**Calculated change in volume per atom, substitution energy, distance to the site's neighbours and gap between filled and empty levels for carbon-doped crystals**

In this example, the unnamed code and HSE06 were used to calculate the change in volume per atom, substitution energy, distance to the site's neighbours and gap between filled and empty levels for 8 carbon-doped crystals, and the results are collected in the table below.

\begin{tabular}{lrrrrrr}
\hline
crystal & crystal structure & defect & change in volume (\%) & substitution energy (eV) & mean distance to neighbours (Å) & gap between filled and empty levels (eV) \\
\hline
Hg2SiGeP4 & I-4 & C-doped, cell of 40 atoms & -2.375 & 3.1 & 2.0844 & 0.000 \\
CuSbS2 & Pnma & C-doped, cell of 32 atoms & -1.673 & 5.1 & 2.0215 & 0.000 \\
PbTiO3 & P4mm & C-doped, cell of 30 atoms & 0.767 & 8.0 & 2.0103 & 1.393 \\
ZnAlNO & Pca2\_1 & C-doped, cell of 32 atoms & 1.137 & 4.7 & 1.9690 & 1.715 \\
ZnTe & zinc blende & C-doped, cell of 32 atoms & -1.834 & 6.3 & 2.4372 & 1.862 \\
SrTiO3 & I4/mcm & C-doped, cell of 40 atoms & 1.981 & 8.6 & 2.0718 & 2.288 \\
ZrSiO4 & I4\_1/amd & C-doped, cell of 36 atoms & 1.318 & 8.9 & 1.7807 & 2.717 \\
SiO2 & P4\_2/mnm & C-doped, cell of 48 atoms & 1.444 & 9.0 & 1.8917 & 4.870 \\
\hline
\end{tabular}

A quick scan shows that the substitution energy ranges from 3.1 eV for C-doped Hg2SiGeP4 up to 9.0 eV for C-doped SiO2. As a general pattern, the gap between filled and empty levels tends to be larger where the substitution energy is higher. Some crystals may not follow it. Exceptions do occur, such as C-doped CuSbS2 compared with C-doped ZnAlNO. With 5.1 eV against 4.7 eV, C-doped CuSbS2 has the higher substitution energy, but its gap between filled and empty levels (0.000 eV) is smaller than that of C-doped ZnAlNO (1.715 eV).